### Crystals of space group F-43m compared by Fermi velocity and density of states near the Fermi level

Below are Fermi velocity and density of states near the Fermi level of 13 crystals of space group F-43m. None of the values is measured. They were computed in VASP with SCAN. The structures were relaxed beforehand with PBEsol. The formula determines the mean atomic mass. No calculation was involved.

```
crystal,mean Fermi velocity (×10⁵ m/s),mean atomic mass (u),DOS within 0.2 eV of the Fermi level (states/eV per atom)
Li2GaRh,8.32,47,0.306
TiAlAgPd,2.53,72,0.497
TiAgPdSi,2.80,73,0.587
LiAlCuAu,12.34,74,0.248
TiGaAgPd,3.26,83,0.543
LiAlAgAu,12.81,85,0.249
TiInAgPd,3.32,94,0.567
LiAlAuPb,9.60,110,0.402
GaCdAgPt,10.85,121,0.305
LiInPtPb,9.01,131,0.283
NaInPtPb,9.09,135,0.298
CdAu2Sn,12.15,156,0.346
InCdPtPb,9.72,157,0.504
```

For density of states near the Fermi level, TiAgPdSi leads with 0.587 states/eV per atom. LiAlCuAu comes last with 0.248 states/eV per atom. The trend is negative. A higher Fermi velocity usually comes with a lower density of states near the Fermi level. Not every pair fits. For CdAu2Sn, the Fermi velocity is 12.15 ×10⁵ m/s, higher than the 9.01 ×10⁵ m/s of LiInPtPb. Its density of states near the Fermi level of 0.346 states/eV per atom is higher than the 0.283 states/eV per atom of LiInPtPb.